## Tabulated Poisson's ratio, transverse speed of sound and elastic constant C44 of crystals that contain nitrogen

This memo reports the Poisson's ratio, transverse speed of sound and elastic constant C44 of 21 crystals that contain nitrogen. All values were calculated with PET-OMAD-S using UPET 0.3.1. The calculations say nothing about whether these crystals can be made, and some of them have so far existed only on paper.

```
crystal            Poisson's ratio  transverse speed of sound (km/s)  C44 (GPa)
Al3AsPN (P3m1)                0.32                               3.4      36.17
Ga2In2AsN3 (R3m)              0.34                               2.5      38.46
Al2GaIn3N6 (P3m1)             0.31                               3.4      53.77
RuWN (P4/nmm)                 0.32                               3.0      67.53
TaVN (P3m1)                   0.33                               2.9      71.84
Zr3Ge3N8 (R-3m)               0.27                               4.3      90.39
TiMo2N (P4/nmm)               0.31                               3.7      98.17
Ti2NbN3 (I4/mmm)              0.26                               4.7     103.25
InAlN2 (R-3m)                 0.23                               4.4     116.69
HfTi2NbN4 (P-6m2)             0.27                               4.0     116.82
Hf3MoN4 (P-6m2)               0.29                               3.2     124.56
YGaIn2N4 (I4/mmm)             0.25                               3.7     125.25
HfNbN2 (P-6m2)                0.28                               3.5     126.62
Ti2NbCN2 (I4mm)               0.25                               5.1     131.98
Zr3Hf2NbN6 (P3m1)             0.25                               3.8     134.51
AlIn3N4 (Pm-3m)               0.25                               3.9     144.45
GaAlN2 (I-42d)                0.26                               4.7     150.71
TaWN (P4/nmm)                 0.28                               3.1     151.87
Sc2AlBN4 (P4/mmm)             0.19                               6.1     157.16
TiW3C2N2 (P3m1)               0.25                               3.9     179.01
TaV2N3 (R32)                  0.21                               4.8     213.73
```

The elastic constant C44 tends to decrease as the Poisson's ratio increases. Crystals whose Poisson's ratio is higher mostly show a lower elastic constant C44. The tendency is not followed by TaWN and InAlN2. Here TaWN has the higher Poisson's ratio, 0.28 compared with 0.23, while its elastic constant C44 of 151.87 GPa is higher than the value of 116.69 GPa for InAlN2. Of the crystals in the table, TaV2N3 has the highest elastic constant C44, at 213.73 GPa, and Al3AsPN has the lowest, at 36.17 GPa.